### The density of states near the Fermi level and volume per atom of crystals of space group P3m1

Here I collect 6 crystals of space group P3m1 and give their density of states near the Fermi level and volume per atom, each calculated with PBEsol using VASP.

```
crystal       DOS within 0.2 eV of the Fermi level (states/eV per atom)  volume per atom (Å³)
GaInSbP                                                            0.18                26.975
GaCuSe2                                                            0.18                21.792
Al2SbAsP2                                                          0.28                23.993
Al2SbP3                                                            0.29                23.285
Al2Cu2Au3Pd2                                                       0.34                14.673
TiAl3Cu                                                            0.61                16.248
```

Crystals with a larger volume per atom mostly have a lower density of states near the Fermi level. Al2SbAsP2 and GaCuSe2 go against this: with 23.993 Å³ against 21.792 Å³, Al2SbAsP2 has the larger volume per atom, while its density of states near the Fermi level (0.28 states/eV per atom) is higher than that of GaCuSe2 (0.18 states/eV per atom).